### Table of maximum atomic spin moments for crystals that contain vanadium

Calculated maximum atomic spin moments of 8 crystals that contain vanadium. Method vdW-DF, program SIESTA. The structures used had been relaxed with PBE+D3(BJ). The mean atomic mass is not calculated but taken from the formula.

| crystal | structure | mean atomic mass (u) | max. spin moment of an atom (μB) |
|---|---|---|---|
| VSe2 | CdI2 type | 69.6 | 0.61 |
| VWSe2S2 | P-6m2 | 76.1 | 0.69 |
| VS2 | P6_3/mmc | 38.4 | 0.80 |
| V3ReSe2S6 | P3m1 | 57.4 | 0.80 |
| Hf2VSe6 | C2/m | 98.0 | 1.43 |
| Hf3V2Te4Se6 | P3m1 | 108.1 | 1.51 |
| VPt2Te2Se4 | C2/m | 112.5 | 1.68 |
| VAsCl | Amm2 | 53.8 | 1.73 |

Here, knowing mean atomic mass says little about maximum atomic spin moment. For the 3 crystals that contain sulfur, the mean maximum atomic spin moment is 0.76 μB, compared with 1.39 μB for the rest. VAsCl tops the table in maximum atomic spin moment with 1.73 μB, and VSe2 comes last with 0.61 μB.